In what follows, 10 films that contain vanadium are compared by their net spin moment per atom, work function and density of states near the Fermi level, all calculated with PBEsol in GPAW.

```
crystal	crystal structure	film	net moment per atom (μB)	work function (eV)	DOS within 0.2 eV of the Fermi level (states/eV per atom)
Ta2NbV2Si2Ge2(001)	–	13 Å, V at the surface	0.2	5.1	0.92
VRh2Sn(100)	I4/mmm	4.0 Å	0.0	4.7	0.95
VC(11-20)	WC type	5.6 Å	0.0	3.8	0.58
VAu4(110)	I4/m	9.1 Å	0.5	5.0	0.89
VAlO3(0001)	R-3	13.6 Å	0.4	3.4	0.68
VPd3(100)	I4/mmm	7.6 Å	0.2	4.8	1.01
VGe2(0001)	P6_222	8.8 Å	0.3	4.3	0.80
VNi2Si3(111)	–	12 Å, V at the surface	0.2	4.0	0.63
TaVO4(100)	I-4m2	3.9 Å	0.3	4.6	0.46
V2MnCo(110)	P4/mmm	6.1 Å	0.1	4.8	0.88
```

With 5.1 eV, Ta2NbV2Si2Ge2(001) has the largest work function in the table, and VAlO3(0001) has the smallest, at 3.4 eV. Where the density of states near the Fermi level is higher, the work function is usually larger too. An exception appears with VAlO3(0001) and TaVO4(100). Although VAlO3(0001) has the higher density of states near the Fermi level (0.68 states/eV per atom against 0.46 states/eV per atom), its work function of 3.4 eV is smaller than the 4.6 eV of TaVO4(100). A further exception is found for VRh2Sn(100) and VAu4(110). VRh2Sn(100) has the higher density of states near the Fermi level (0.95 states/eV per atom against 0.89 states/eV per atom), yet its work function of 4.7 eV is smaller than the 5.0 eV of VAu4(110).